### Calculated volume per atom and density of crystals that contain strontium

I calculated the volume per atom and density for 15 crystals that contain strontium with PET-OMat-S, using UPET, and list the results below. The mean atomic mass needs no calculation. I derived it from the formula of each crystal.

| crystal | structure | volume per atom (Å³) | density (g/cm³) | mean atomic mass (u) |
|---|---|---|---|---|
| SrTiCuH6 | F-43m | 11.7 | 3.224 | 23 |
| BaSrLi2H6 | P4/mmm | 12.0 | 3.395 | 24 |
| Sr2GaPN4 | P4mm | 13.6 | 5.060 | 41 |
| Sr3Li4PbN4 | I-42m | 17.9 | 4.270 | 46 |
| SrLi2Ga2 | I4/mmm | 22.4 | 3.571 | 48 |
| BaSrF4 | Pmn2_1 | 17.3 | 4.810 | 50 |
| BaSrCa8 | P4/m | 45.3 | 2.002 | 55 |
| SrWO4 | I4_1/a | 15.3 | 6.055 | 56 |
| SrTiZnNi2 | Amm2 | 18.8 | 5.609 | 64 |
| Sr4SeS3 | Pm-3m | 28.8 | 3.794 | 66 |
| SrNd4PbO8 | Amm2 | 17.1 | 6.923 | 71 |
| SrGa2As2 | P2_1/c | 25.1 | 4.996 | 75 |
| SrLaPd4Ge4 | P4/mmm | 20.1 | 7.771 | 94 |
| BaSrIn4Sb4 | P-3m1 | 36.0 | 5.396 | 117 |
| SrPt2 | cubic Laves | 20.4 | 12.989 | 159 |

- The density is highest for SrPt2 and lowest for BaSrCa8.
- I see a general tendency for density and mean atomic mass to increase together.
- Sr2GaPN4 goes against this. Its density is higher than that of BaSrCa8 (5.060 g/cm³ against 2.002 g/cm³), yet its mean atomic mass is lower (41 u against 55 u).
- Despite its heavier atoms, BaSrCa8 is less dense than Sr2GaPN4, because its atoms take up more room (45.3 Å³ against 13.6 Å³ per atom). With density equal to mean atomic mass over volume per atom, the volume difference decides the comparison.